**Table of density of states near the Fermi level, net spin moment per atom and work function for films that contain iron**

For 7 films that contain iron, density of states near the Fermi level, net spin moment per atom and work function as calculated with vdW-DF-C09 using SIESTA 5.4.2. Prior structure relaxation: PBE.

| crystal | crystal structure | film | DOS within 0.2 eV of the Fermi level (states/eV per atom) | net moment per atom (μB) | work function (eV) |
|---|---|---|---|---|---|
| Fe2Co5(0001) | – | 14 Å, Fe at the surface | 1.11 | 1.849 | 4.88 |
| MnFeNi4Si2(110) | – | 8 Å, Fe at the surface | 0.85 | 0.942 | 4.69 |
| Fe2Co2Ni(001) | C2/m | 5.5 Å | 1.43 | 1.961 | 3.95 |
| FeNi(11-20) | WC type | 6.3 Å | 1.08 | 1.761 | 4.07 |
| LiFeAs(100) | P4/nmm | 3.8 Å | 0.60 | 0.733 | 4.10 |
| FeHSe2(010) | Pnnm | 5.9 Å | 0.93 | 0.605 | 4.88 |
| FeNi3(111) | Cu3Au type | 8.2 Å | 0.87 | 1.209 | 5.05 |

Fe2Co2Ni(001) has the largest net spin moment per atom (1.961 μB), and FeHSe2(010) has the smallest net spin moment per atom (0.605 μB). Mostly, a crystal with a higher density of states near the Fermi level also has a larger net spin moment per atom. An exception is FeHSe2(010): its density of states near the Fermi level is higher than that of MnFeNi4Si2(110) (0.93 states/eV per atom against 0.85 states/eV per atom), yet its net spin moment per atom is smaller (0.605 μB against 0.942 μB).